Calculated maximum zone-centre phonon frequency without LO shift, density and effective hole mass for crystals that contain lithium

Below you will find maximum zone-centre phonon frequency without LO shift, density and effective hole mass of 10 crystals that contain lithium. The numbers come from PBE calculations run in GPAW.

| crystal | max. phonon at Γ, no LO shift (cm⁻¹) | density (g/cm³) | hole mass (mₑ) |
|---|---|---|---|
| Li2HCl (P4/mbm) | 897.57 | 1.490 | 0.733 |
| NaLiSiH6 (F-43m) | 1919.06 | 1.217 | 0.633 |
| Li3PSe4 (I-42m) | 417.75 | 3.240 | 1.052 |
| Li3PS4 (I-42m) | 517.98 | 1.869 | 1.468 |
| BaLi2Se2 (I4/mmm) | 377.41 | 4.362 | 0.577 |
| KLiCu2Te2 (P-3m1) | 270.50 | 4.973 | 0.242 |
| LiGaTe2 (I-42d) | 304.25 | 4.479 | 0.342 |
| Li3LaSeC (P3m1) | 498.06 | 4.315 | 1.120 |
| LiInS2 (I-42d) | 359.98 | 3.302 | 0.602 |
| KLi4Ag3S4 (P-43m) | 322.93 | 3.619 | 0.499 |

Sorting by density mostly sorts by maximum zone-centre phonon frequency without LO shift in reverse: crystals with a higher density generally show a lower maximum zone-centre phonon frequency without LO shift. Compare BaLi2Se2 with KLi4Ag3S4: BaLi2Se2 has the higher density, 4.362 g/cm³ against 3.619 g/cm³, and still its maximum zone-centre phonon frequency without LO shift is higher, 377.41 cm⁻¹ against 322.93 cm⁻¹.